# Calculated minimum direct gap, mean nearest-neighbour distance and surface energy of films that contain oxygen

We ran r2SCAN+D3(BJ)-ATM calculations in the unnamed code for 18 films that contain oxygen and report their minimum direct gap, mean nearest-neighbour distance and surface energy in the following table.

\begin{tabular}{lrrrrr}
\hline
crystal & crystal structure & film & minimum direct gap (eV) & mean nearest-neighbour distance (Å) & surface energy (J/m²) \\
\hline
KBrO3(11-20) & R3m & 11.8 Å & 4.51 & 1.8808 & 0.27 \\
Y2O3(11-20) & P-3m1 & 7.3 Å & 3.36 & 2.1658 & 1.73 \\
MgZnO2(11-20) & R-3m & 7.5 Å & 1.32 & 2.0338 & 2.30 \\
Li2TaNbO6(11-20) & R-3 & 5.2 Å & 3.85 & 1.8621 & 1.16 \\
MgSnO3(11-20) & R-3 & 10.7 Å & 1.98 & 2.0058 & 1.92 \\
GeO2(110) & rutile & 9.4 Å & 2.10 & 1.8388 & 1.43 \\
TiZnO3(10-11) & R-3 & 16.7 Å & 3.30 & 1.8751 & 1.46 \\
NbGaO4(001) & P2/c & 12.4 Å & 3.12 & 1.8935 & 1.59 \\
RbBrO3(11-20) & R3m & 6.1 Å & 4.94 & 1.9027 & 0.28 \\
SrTa2O6(11-20) & P-31m & 10.6 Å & 4.72 & 1.9730 & 1.14 \\
KSrCO3F(11-20) & P-6m2 & 13.1 Å & 4.30 & 1.8193 & 0.58 \\
TaNO(010) & P2\_1/c & 10.1 Å & 0.92 & 1.9759 & 3.62 \\
LaYO3(11-20) & P-3m1 & 7.5 Å & 3.26 & 2.2245 & 1.38 \\
Ca2Ge3O8(110) & C2/m & 15.4 Å & 3.81 & 1.8909 & 1.12 \\
Ba2ZrO4(100) & I4/mmm & 8.3 Å & 3.31 & 2.2207 & 1.06 \\
ZrO2(110) & P2\_1/c & 10.9 Å & 4.23 & 2.0421 & 1.63 \\
ScVO4(001) & I4\_1/a & 13.2 Å & 2.77 & 1.7881 & 0.86 \\
AlGaCu2O4(11-20) & P-3m1 & 4.4 Å & 1.14 & 1.8118 & 1.58 \\
\hline
\end{tabular}

- Of all entries, RbBrO3(11-20) has the largest minimum direct gap (4.94 eV), while TaNO(010) has the smallest (0.92 eV).
- In most cases, the crystal with the higher surface energy has the smaller minimum direct gap.
- Compare ZrO2(110) and ScVO4(001): ZrO2(110) has a higher surface energy, 1.63 J/m² against 0.86 J/m², and still its minimum direct gap of 4.23 eV is larger than the 2.77 eV of ScVO4(001).
- Compare NbGaO4(001) (surface energy 1.59 J/m², minimum direct gap 3.12 eV) with AlGaCu2O4(11-20) (surface energy 1.58 J/m², minimum direct gap 1.14 eV): close in the first, clearly apart in the second.